# Crystals of three elements: calculated maximum atomic spin moments

Calculations with PBE in VASP provide the maximum atomic spin moments of the 10 crystals of three elements compiled below. Mean atomic masses were determined from the formulas and are not computed results.

| crystal | structure | max. spin moment of an atom (μB) | mean atomic mass (u) |
|---|---|---|---|
| Na8CrAs4 | Fd-3m | 2.29 | 41.20 |
| LaMnO3 | R-3c | 3.64 | 48.37 |
| YAl4Fe8 | I4/mmm | 2.21 | 49.51 |
| Mn2FeCo | F-43m | 2.55 | 56.16 |
| Co6As3P | Cmc2_1 | 0.60 | 60.93 |
| Ga3Ni12Sn | P4/mmm | 0.30 | 64.51 |
| Zr5Ni3B | P6_3/mcm | 0.00 | 71.45 |
| BaNi4Sn2 | I4/mcm | 0.00 | 87.07 |
| Nb6V4Pt5 | P4_2/mnm | 0.00 | 115.77 |
| La3NiIr8 | P6_3/mmc | 0.00 | 167.77 |

For the majority of entries, a higher mean atomic mass is accompanied by a smaller maximum atomic spin moment. LaMnO3 and Na8CrAs4 depart from this tendency. LaMnO3 has the higher mean atomic mass (48.37 u against 41.20 u), yet its maximum atomic spin moment (3.64 μB) is larger than that of Na8CrAs4 (2.29 μB). The mean maximum atomic spin moment is 0.07 μB among the 4 crystals that contain nickel and 1.88 μB among the remainder.